**Crystals of the Cu3Au type that contain cobalt: calculated maximum atomic spin moment and lattice parameter a**

The maximum atomic spin moment and lattice parameter a of 9 crystals of the Cu3Au type that contain cobalt were calculated with PBE, using Quantum ESPRESSO, and are collected in the table.

```
crystal,max. spin moment of an atom (μB),a (Å)
CoAg3,1.83,4.039
FeCo3,2.68,3.547
Co3Ag,1.80,3.697
Co3Mo,0.14,3.585
CoPd3,2.17,3.869
CoW3,0.40,3.900
Co3Pd,1.90,3.655
Co3W,0.31,3.592
TiCo3,1.13,3.602
```

The table reveals no consistent connection between maximum atomic spin moment and lattice parameter a. The lattice parameter a ranges from 3.547 Å for FeCo3 to 4.039 Å for CoAg3.